The table lists the formation energy, net spin moment per atom and density of states near the Fermi level of 11 crystals of space group P4/mmm, calculated with PBEsol in GPAW. No calculation is needed for the mean atomic mass, which follows from the formula.

| crystal | formation energy (eV/atom) | net moment per atom (μB) | mean atomic mass (u) | DOS within 0.2 eV of the Fermi level (states/eV per atom) |
|---|---|---|---|---|
| Co5NiCu2 | 0.10 | 1.1 | 60.1 | 1.097 |
| Co5Ni2Pt3 | 0.01 | 1.1 | 99.7 | 1.296 |
| Fe6CoPt | -0.02 | 2.3 | 73.6 | 0.649 |
| Fe5Ni3Pt2 | -0.08 | 1.6 | 84.5 | 0.714 |
| MnPd6Pt | -0.09 | 0.5 | 111.1 | 1.500 |
| AlFe3Co2 | -0.10 | 1.6 | 52.1 | 0.765 |
| AlRuBi2O6 | -1.41 | 0.1 | 64.2 | 0.363 |
| CsTiICl2 | -1.47 | 0.4 | 75.7 | 0.751 |
| MgCrO2 | -1.74 | 0.5 | 27.1 | 0.561 |
| BaSrRu2O6 | -1.84 | 0.3 | 52.3 | 0.520 |
| La2AlFeO6 | -2.89 | 0.2 | 45.7 | 0.249 |

- The density of states near the Fermi level is highest for MnPd6Pt, at 1.500 states/eV per atom, and lowest for La2AlFeO6, at 0.249 states/eV per atom.
- Most crystals with a higher formation energy also show a higher density of states near the Fermi level.
- Compare Fe6CoPt and AlFe3Co2. The formation energy is -0.02 eV/atom for Fe6CoPt and -0.10 eV/atom for AlFe3Co2, and the density of states near the Fermi level is 0.649 states/eV per atom for Fe6CoPt and 0.765 states/eV per atom for AlFe3Co2. The crystal with the higher formation energy thus has the lower density of states near the Fermi level, against the tendency.
- Likewise, Co5NiCu2 and MnPd6Pt do not follow the tendency: although the formation energy of Co5NiCu2 (0.10 eV/atom) is higher than that of MnPd6Pt (-0.09 eV/atom), the density of states near the Fermi level of Co5NiCu2 (1.097 states/eV per atom) is lower than that of MnPd6Pt (1.500 states/eV per atom).
- Mean density of states near the Fermi level: 0.423 states/eV per atom for the 4 crystals that contain oxygen, 0.967 states/eV per atom for the rest.